Density of states near the Fermi level, work function and surface energy of films that contain tin

We calculate the density of states near the Fermi level, work function and surface energy of 9 films that contain tin. We use PBEsol and run the calculations in VASP 6.6.1. The table below shows the results.

| crystal | crystal structure | film | DOS within 0.2 eV of the Fermi level (states/eV per atom) | work function (eV) | surface energy (J/m²) |
|---|---|---|---|---|---|
| SrSnP(100) | P4/nmm | 6.5 Å | 0.25 | 3.345 | 0.733 |
| BaGa4Sn(11-20) | P3m1 | 4.8 Å | 0.35 | 3.653 | 0.536 |
| TiSnSe(11-20) | P3m1 | 5.0 Å | 0.95 | 4.156 | 0.800 |
| Ni3Sn4(001) | C2/m | 15.0 Å | 0.56 | 4.384 | 1.080 |
| PtSn4(001) | Ccce | 9.6 Å | 0.55 | 4.420 | 0.799 |
| NiAg2Sn(100) | P4/nmm | 6.2 Å | 0.52 | 4.537 | 1.130 |
| Cu2AuSn(001) | Cmcm | 8.8 Å | 0.31 | 4.627 | 0.943 |
| NiCu2Sn(100) | Pmn2_1 | 6.4 Å | 0.52 | 4.710 | 1.266 |
| VSnO4(100) | Cmmm | 9.7 Å | 0.20 | 6.725 | 1.196 |

We find no clear link between the work function and the density of states near the Fermi level in these crystals.